**Calculated maximum gap near the Fermi level, substitution energy and distance to the site's neighbours of point defects in crystals that contain bismuth**

Calculations with PBE in Quantum ESPRESSO provided the maximum gap near the Fermi level, substitution energy and distance to the site's neighbours of 6 point defects in crystals that contain bismuth, which are summarized in the table below.

| crystal | crystal structure | defect | max. gap near the Fermi level (eV) | substitution energy (eV) | mean distance to neighbours (Å) |
|---|---|---|---|---|---|
| NbBiO4 | P2/c | Mo-doped, cell of 24 atoms | 1.4 | 3.0 | 2.007 |
| GaInBi2O6 | R3 | Cd-doped, cell of 30 atoms | 2.0 | 0.5 | 2.223 |
| NaBiO3 | R-3 | Hg-doped, cell of 30 atoms | 0.4 | 2.7 | 2.458 |
| BiFeO3 | R3c | Pb-doped, cell of 30 atoms | 0.4 | 0.8 | 2.572 |
| KBiF6 | Ia-3 | Rb-doped, cell of 32 atoms | 5.1 | 0.0 | 2.848 |
| Bi2Te3 | – | S-doped, sheet, cell of 35 atoms | 0.9 | -0.1 | 3.130 |

At the upper end of the distance to the site's neighbours column stands S-doped Bi2Te3 with 3.130 Å. At the lower end stands Mo-doped NbBiO4 with 2.007 Å. When the crystals are compared pairwise, the one with the larger distance to the site's neighbours mostly has the lower substitution energy. Not every pair follows the rule. For Hg-doped NaBiO3 the distance to the site's neighbours is 2.458 Å and for Cd-doped GaInBi2O6 it is 2.223 Å, yet the substitution energy of Hg-doped NaBiO3 (2.7 eV) is higher than that of Cd-doped GaInBi2O6 (0.5 eV). The defects are neutral, and their energies refer to atoms exchanged with the pure elements.